Calculated electron affinity and minimum direct gap of films that contain germanium

Consider 16 films that contain germanium. For each of them, electron affinity and minimum direct gap were calculated with PBE, using CP2K 2026.2, and the results are collected in the table. All geometries come from an earlier relaxation with PBEsol.

```
crystal          crystal structure                              film  electron affinity (eV)  minimum direct gap (eV)
TiPtGe(110)           half-Heusler                            12.5 Å                     4.1                      0.2
Sr2Ca2SiGe(100)             Pmn2_1                             9.8 Å                     2.6                      0.3
Si2Ge5C(11-20)                P3m1                             9.4 Å                     4.3                      0.3
SiGe3Sn2(100)                 Imm2                   8.3 Å, H-capped                     3.9                      0.5
ZnGeAs2(11-20)                 R3m                             8.0 Å                     4.6                      0.5
Si2GeC(100)                 Pmn2_1                             6.5 Å                     4.5                      0.7
Ge2TeSe(11-20)                 R3m                             4.0 Å                     4.1                      0.7
Si3GeH(010)                      –  13 Å, H-capped, H at the surface                     3.7                      0.9
Si5Ge(11-20)                  P3m1                   5.8 Å, H-capped                     3.3                      1.5
Si2Ge(11-20)                  P3m1                   5.8 Å, H-capped                     3.2                      1.6
Ge2N2O(010)                 Cmc2_1                            11.6 Å                     4.6                      2.0
SiGeO4(010)                 P2_1/c                             8.6 Å                     5.6                      3.0
SiGeN2O(100)                  P2_1                            19.2 Å                     3.8                      3.2
ZrGeO4(100)                  I-4m2                             3.8 Å                     4.4                      3.3
CaLi2GeO4(100)               I-42m                             5.1 Å                     3.4                      3.4
LiGeBO4(100)                   I-4                            11.3 Å                     3.8                      3.5
```

Within this table, electron affinity and minimum direct gap show no clear relation. Of all entries, SiGeO4(010) shows the largest electron affinity (5.6 eV), while Sr2Ca2SiGe(100) shows the smallest (2.6 eV).